## Crystals that contain tantalum: calculated minimum direct gaps

Calculations with VASP at the PBEsol0 level yielded the minimum direct gaps reported below for 11 crystals that contain tantalum. The geometries were taken from earlier relaxations performed with PBEsol. Unlike the other columns, the mean atomic mass was obtained from the formula rather than from the calculations.

<table>
<tr><th>crystal</th><th>minimum direct gap (eV)</th><th>mean atomic mass (u)</th></tr>
<tr><td>YScTa2O8 (P2)</td><td>6.524</td><td>51.98</td></tr>
<tr><td>Ba2LaTaO6 (C2/m)</td><td>5.915</td><td>69.05</td></tr>
<tr><td>Li2TaNbO6 (R3)</td><td>5.740</td><td>38.37</td></tr>
<tr><td>TaBiO4 (I4_1/a)</td><td>5.330</td><td>75.65</td></tr>
<tr><td>NaLiTa2O6 (R32)</td><td>5.198</td><td>48.78</td></tr>
<tr><td>Li2TaNbO6 (R-3)</td><td>5.133</td><td>38.37</td></tr>
<tr><td>Ta2O5 (Pmmn)</td><td>4.788</td><td>63.13</td></tr>
<tr><td>TaVCdO6 (P-1)</td><td>4.476</td><td>48.92</td></tr>
<tr><td>Ta3NbO10 (Cm)</td><td>3.984</td><td>56.84</td></tr>
<tr><td>TaBiO4 (Cmmm)</td><td>3.497</td><td>75.65</td></tr>
<tr><td>NaLiTa2S6 (R32)</td><td>1.066</td><td>58.42</td></tr>
</table>

The minimum direct gap does not follow the mean atomic mass in any evident way across this set. Among the crystals in the table, YScTa2O8 has the largest minimum direct gap (6.524 eV), whereas NaLiTa2S6 has the smallest (1.066 eV).